Calculated elastic constant C11, mean nearest-neighbour distance, elastic constant C13 and elastic constant C33 of crystals that contain aluminium

In the following table, 12 crystals that contain aluminium are compared by their elastic constant C11, mean nearest-neighbour distance, elastic constant C13 and elastic constant C33, each value calculated with PET-OMAD-S+D3(BJ) in UPET 0.3.1.

```
crystal     structure  C11 (GPa)  mean nearest-neighbour distance (Å)  C13 (GPa)  C33 (GPa)
Sc2Al3InN6      P-3m1      453.2                                2.101         96      508.2
YScAl2N4        P-42m      226.4                                1.982        130      204.4
AlGa2N3         I-4m2      362.3                                1.910        152      272.1
Al4GaInN6          R3      330.7                                1.906        109      329.2
AlGaInP3         P3m1      133.4                                2.366         46      153.3
ScAl2GaN4        R-3m      499.7                                2.065         85      547.2
Al3AsPN          P3m1      138.1                                2.131         65      212.5
GaAlSb2         P-4m2       98.2                                2.623         43       78.8
Al2GaIn2N5        R3m      284.3                                1.936         94      356.1
AlGa5As4P2         R3      133.1                                2.373         35      157.3
Al3SbP2          P3m1      117.5                                2.391         42      146.5
AlIn2Sb3         P3m1       82.2                                2.708         28       88.4
```

With 2.708 Å, AlIn2Sb3 shows the largest mean nearest-neighbour distance of the set, whereas Al4GaInN6, at 1.906 Å, shows the smallest mean nearest-neighbour distance. In most cases, a crystal with a larger mean nearest-neighbour distance has a lower elastic constant C13.

For GaAlSb2 and AlGa5As4P2 the tendency does not hold. With 2.623 Å, the mean nearest-neighbour distance of GaAlSb2 is larger than the 2.373 Å of AlGa5As4P2, yet its elastic constant C13, 43 GPa, is higher than 35 GPa. For AlGa2N3, the mean nearest-neighbour distance is 1.910 Å and the elastic constant C13 is 152 GPa. For Al2GaIn2N5, the mean nearest-neighbour distance is nearly the same at 1.936 Å, while the elastic constant C13 is clearly different at 94 GPa.